This table covers 13 films that contain tin. The columns give band gap and surface energy, calculated with PBE in PySCF 2.15.1.

| crystal | crystal structure | film | band gap (eV) | surface energy (J/m²) |
|---|---|---|---|---|
| La3Sn(111) | Cu3Au type | 5.8 Å | 0.000 | 0.730 |
| SnPbBi2(11-20) | P3m1 | 7.6 Å | 0.000 | 0.284 |
| Ge2Sn3C(11-20) | P3m1 | 6.2 Å | 0.000 | 0.276 |
| SnPb4Se5(100) | I4/mmm | 6.6 Å | 0.000 | 0.484 |
| SnS2(001) | Fd-3m | 13.2 Å | 0.758 | 0.318 |
| SnPbTeS(11-20) | R3m | 8.8 Å | 0.968 | 0.203 |
| CdSnTeSe(11-20) | R3m | 6.5 Å | 1.386 | 0.144 |
| Tl2CdSnTe4(100) | I-42m | 8.7 Å | 1.058 | 0.121 |
| SnPb2S3(010) | P2_1/m | 4.2 Å | 1.608 | 0.169 |
| AgSn2(111) | fluorite | 11.8 Å | 0.000 | 0.410 |
| SnGeSiC(11-20) | P3m1 | 5.6 Å | 0.000 | 0.955 |
| AuPdSn2(11-20) | P-3m1 | 6.4 Å | 0.000 | 0.751 |
| La2SnS5(100) | Pbam | 7.9 Å | 0.850 | 0.345 |

SnGeSiC(11-20) has the highest surface energy in the table, 0.955 J/m². The lowest surface energy belongs to Tl2CdSnTe4(100), with 0.121 J/m². Sorted by band gap, the crystals show a mostly falling surface energy. A crystal with a larger band gap usually has a lower surface energy.

La2SnS5(100) and Ge2Sn3C(11-20) break the trend. The band gap is larger for La2SnS5(100) (0.850 eV) than for Ge2Sn3C(11-20) (0.000 eV). The surface energy is higher for La2SnS5(100) (0.345 J/m²) than for Ge2Sn3C(11-20) (0.276 J/m²). SnPb2S3(010) and Tl2CdSnTe4(100) likewise do not follow the tendency. For SnPb2S3(010), the band gap is 1.608 eV. For Tl2CdSnTe4(100), it is 1.058 eV. The surface energy is 0.169 J/m² for SnPb2S3(010) and 0.121 J/m² for Tl2CdSnTe4(100). So SnPb2S3(010) has the larger band gap, but its surface energy is higher. The mean surface energy is 0.156 J/m² for the 3 crystals that contain tellurium. It is 0.472 J/m² for the rest.